### Calculated Poisson's ratio, elastic constant C12, shear modulus and elastic constant C11 of crystals that contain silicon

The table lists 9 crystals that contain silicon with their Poisson's ratio, elastic constant C12, shear modulus and elastic constant C11, calculated with PET-OMat-S+D3(BJ) in UPET.

```
crystal        structure  Poisson's ratio  C12 (GPa)  shear modulus (GPa)  C11 (GPa)
Zr3Si3N8             P-6           0.4034        115                21.51     123.96
ZrSiC2              P3m1           0.3801         97                41.77     282.03
Ti3Si3N8             P-6           0.3621        158                53.71     239.47
MgSiP2             I-42d           0.3139         58                32.50     127.84
TiPtSi      half-Heusler           0.3111        136                74.07     242.64
HfPtSi      half-Heusler           0.3098        126                72.54     247.61
SiS2           CdI2 type           0.2575         42                29.61     186.81
TiSi8SnC10           R3m           0.2307        102               128.69     410.53
Si3Ge3N8            R-3m           0.1901        131               207.64     585.73
```

A higher Poisson's ratio tends to go with a lower shear modulus, though not in every case. An exception is Ti3Si3N8: its Poisson's ratio is higher than that of SiS2 (0.3621 against 0.2575), yet its shear modulus is higher (53.71 GPa against 29.61 GPa). The Poisson's ratio ranges from 0.1901 for Si3Ge3N8 to 0.4034 for Zr3Si3N8.